**Calculated band gap, surface energy, ionisation energy and mean nearest-neighbour distance of films that contain germanium**

For this screening we calculated the band gap, surface energy, ionisation energy and mean nearest-neighbour distance of 6 films that contain germanium using LDA as implemented in CP2K 2026.2, and the results are collected in the table.

| crystal | crystal structure | film | band gap (eV) | surface energy (J/m²) | ionisation energy (eV) | mean nearest-neighbour distance (Å) |
|---|---|---|---|---|---|---|
| SiGe2Pb(11-20) | P3m1 | 4.2 Å | 0.4 | 0.798 | 4.960 | 2.400 |
| Sc2GeTe4(100) | I-4m2 | 5.8 Å | 0.6 | 0.325 | 5.149 | 2.737 |
| Ge2TeS(010) | Cm | 6.0 Å | 0.7 | 0.513 | 4.957 | 2.466 |
| GeO2(001) | rutile | 7.2 Å | 0.7 | 2.639 | 7.140 | 1.805 |
| CdGeO3(11-20) | R-3c | 5.3 Å | 1.3 | 0.868 | 6.496 | 1.897 |
| SiGeO4(100) | P-42_1m | 8.6 Å | 3.2 | 1.493 | 8.763 | 1.753 |

The band gap spans from 0.4 eV for SiGe2Pb(11-20) up to 3.2 eV for SiGeO4(100). Crystals with a larger band gap mostly have a smaller mean nearest-neighbour distance, though the trend is not strict. An exception to this trend shows up with Sc2GeTe4(100) and SiGe2Pb(11-20). Although Sc2GeTe4(100) has the larger band gap of the two (0.6 eV against 0.4 eV), its mean nearest-neighbour distance is larger, at 2.737 Å against 2.400 Å. Of all the crystals, 3 contain oxygen. Their mean band gap is 1.7 eV, against 0.6 eV for the remaining ones.